Calculated Poisson's ratio, transverse speed of sound and Young's modulus for crystals of space group Cm that contain oxygen

The table below lists the Poisson's ratio, transverse speed of sound and Young's modulus of 19 crystals of space group Cm that contain oxygen. All values were calculated with SevenNet-0 in SevenNet.

```
crystal         Poisson's ratio  transverse speed of sound (km/s)  Young's modulus (GPa)
In2GeSnO7                 0.325                               2.6                  102.8
Y2SiGeO7                  0.330                               3.4                  131.6
MgCd4O5                   0.388                               2.0                   63.7
Sc2TiSiO7                 0.323                               4.0                  142.3
Sc2SiGeO7                 0.323                               3.9                  151.7
Hf3VO8                    0.363                               2.5                  121.8
Hf2TiVO8                  0.359                               2.8                  129.6
Al2Ga2SiO8                0.284                               4.4                  216.7
Sc2Al3InCd3O12            0.387                               2.7                  102.5
Nb3SbO10                  0.358                               2.5                   76.5
La2LuY3O9                 0.333                               2.7                  124.1
La2TaSbO8                 0.289                               2.9                  155.0
Ta2VMoO8                  0.378                               2.4                  100.6
Y2Sc2ZrHfO10              0.345                               3.3                  138.3
Y2HfGeO7                  0.345                               2.7                  100.0
Si2GeO6                   0.262                               5.0                  293.5
Zn3In2GeO8                0.353                               2.8                  127.8
LuGa3O6                   0.334                               2.8                  139.9
TaV2MoO8                  0.383                               2.5                   89.5
```

The highest Young's modulus in the table belongs to Si2GeO6 (293.5 GPa). The lowest Young's modulus belongs to MgCd4O5 (63.7 GPa). As a rule, crystals with a higher Young's modulus also have a higher transverse speed of sound, though the tendency is not strict. One exception is Hf3VO8. Its Young's modulus is higher than that of Y2HfGeO7 (121.8 GPa against 100.0 GPa), yet its transverse speed of sound is lower (2.5 km/s against 2.7 km/s). A mean Young's modulus of 187.2 GPa is found for the 5 crystals that contain silicon, against 112.3 GPa for all other crystals in the table.